**A survey of crystals of three elements: computed band gaps**

Calculations with the unnamed plane-wave code at the r2SCAN+SOC level supply the band gaps of the 11 crystals of three elements assembled in the table. The structures had been optimised beforehand with r2SCAN+D3(BJ), a different method from that of the present calculations. The mean atomic mass given in the table is not a calculated result but follows directly from the chemical formula.

```
crystal   structure  band gap (eV)  mean atomic mass (u)
Ti3Te5Se         R3            0.0                    96
SiSeS          P2/m            0.9                    46
ScAlTe3        P3m1            0.5                    91
Zr3TiTe8       R-3m            0.0                   112
ZrSeS          P2/m            0.6                    67
ScSbTe3        P3m1            0.8                   110
GeSeS          P2/m            0.2                    61
Zr3Te5Se         R3            0.0                   110
ZnH6C2       P2_1/c            4.7                    11
SnSeS          P2/m            1.1                    77
TaMo3Se8         Cm            0.0                    92
```

On the whole, the mean atomic mass and the band gap move in opposite directions: where the mean atomic mass is higher, the band gap is usually smaller. A counterexample is provided by ScSbTe3, whose mean atomic mass is higher than that of GeSeS (110 u against 61 u) while its band gap is larger (0.8 eV against 0.2 eV).